Volume per atom and density of crystals that contain indium, computed values

The volume per atom and density of the 7 crystals that contain indium in the following table are calculated values, obtained with PET-OMat-S as implemented in UPET 0.3.1. The column of mean atomic masses is taken from the formulas and does not come from the calculations.

| crystal | volume per atom (Å³) | density (g/cm³) | mean atomic mass (u) |
|---|---|---|---|
| GaInO3 (R32) | 11.6 | 6.63 | 46.51 |
| InNiO3 (P4mm) | 12.1 | 6.09 | 44.30 |
| AlGa2In9N12 (P31m) | 14.9 | 6.35 | 57.00 |
| Li4ZnIn2Co (R3m) | 16.0 | 4.97 | 47.71 |
| In4AsPN2 (Pm) | 21.7 | 5.68 | 74.15 |
| In3Ag4Sn (Pmm2) | 22.0 | 8.43 | 111.83 |
| Al5In3As8 (Cm) | 25.6 | 4.37 | 67.42 |

In general, a higher mean atomic mass goes along with a larger volume per atom in this set. The tendency does not hold for every pair. GaInO3 has the higher mean atomic mass (46.51 u against 44.30 u for InNiO3), yet its volume per atom of 11.6 Å³ is smaller than that of InNiO3, at 12.1 Å³. At one end of the range stands Al5In3As8, whose volume per atom of 25.6 Å³ is the largest in the table, and at the other end GaInO3, with 11.6 Å³.